# Table of bulk modulus, Poisson's ratio, minimum optical phonon frequency and elastic constant C11, crystals that contain molybdenum

Calculated values (PET-OMat-S, UPET) of the bulk modulus, Poisson's ratio, minimum optical phonon frequency and elastic constant C11 are tabulated for 11 crystals that contain molybdenum.

| crystal | structure | bulk modulus (GPa) | Poisson's ratio | min. optical phonon at Γ (cm⁻¹) | C11 (GPa) |
|---|---|---|---|---|---|
| WMoN2 | P-6m2 | 354.3 | 0.336 | 88.7 | 571 |
| Ti2NbMoC4 | R3m | 279.9 | 0.248 | 82.3 | 498 |
| ZrMoN2 | P-6 | 261.7 | 0.288 | 182.2 | 413 |
| Ti3Ru2Mo | P4/mmm | 195.4 | 0.334 | 94.6 | 326 |
| NiMo2 | I4/mmm | 217.1 | 0.395 | 125.2 | 289 |
| TaNbMoP3 | P3m1 | 194.9 | 0.237 | 136.4 | 285 |
| Tl2MoO6 | P-31m | 145.1 | 0.333 | 26.5 | 236 |
| TiCoPtMo | F-43m | 195.4 | 0.370 | 148.5 | 235 |
| V2NiMoSi2 | R3m | 159.9 | 0.400 | 117.0 | 212 |
| Al3Mo2 | I4/mmm | 140.9 | 0.289 | 122.0 | 191 |
| Hf2TiMo | Heusler | 117.5 | 0.413 | -54.2 | 132 |

A tendency is seen for the bulk modulus to be higher in crystals whose elastic constant C11 is higher. An exception is TaNbMoP3: its elastic constant C11 is higher than that of TiCoPtMo (285 GPa against 235 GPa), yet its bulk modulus is lower (194.9 GPa against 195.4 GPa). The highest elastic constant C11 in the table is found for WMoN2 (571 GPa), the lowest for Hf2TiMo (132 GPa). Where a phonon frequency is given as negative in the table, an imaginary frequency is meant, and the structure cannot be taken as stable in this form.